This table holds calculated volume per atom and density for 12 crystals of space group Pmm2. The calculations used PBEsol and were run in the unnamed plane-wave code. The mean atomic mass is fixed by the formula of each crystal, so it is not an output of the calculations.

| crystal | volume per atom (Å³) | density (g/cm³) | mean atomic mass (u) |
|---|---|---|---|
| Zr4TeO7 | 14.061 | 5.95 | 50 |
| Ba10Al10InSb | 31.024 | 4.57 | 85 |
| Ba2LaTaO6 | 17.715 | 6.47 | 69 |
| Na2Ag8Te3Se3 | 23.342 | 6.80 | 96 |
| In3As2P | 27.242 | 5.34 | 88 |
| Ti4TeO7 | 13.652 | 4.37 | 36 |
| ZnCdTeSe | 27.934 | 5.71 | 96 |
| Si5C3 | 12.722 | 2.88 | 22 |
| TaNb3C4 | 11.254 | 9.36 | 63 |
| AlNi6Bi | 12.160 | 10.04 | 74 |
| GaAu6Sb | 17.968 | 15.86 | 172 |
| Cr3MoO12 | 13.717 | 3.36 | 28 |

Crystals with a higher mean atomic mass mostly have a larger volume per atom as well. An exception to this is GaAu6Sb. Its mean atomic mass (172 u) is higher than that of Ba10Al10InSb (85 u), yet its volume per atom (17.968 Å³) is smaller than the 31.024 Å³ of Ba10Al10InSb. In this set, Ba10Al10InSb has the largest volume per atom and TaNb3C4 the smallest volume per atom, with values of 31.024 Å³ and 11.254 Å³.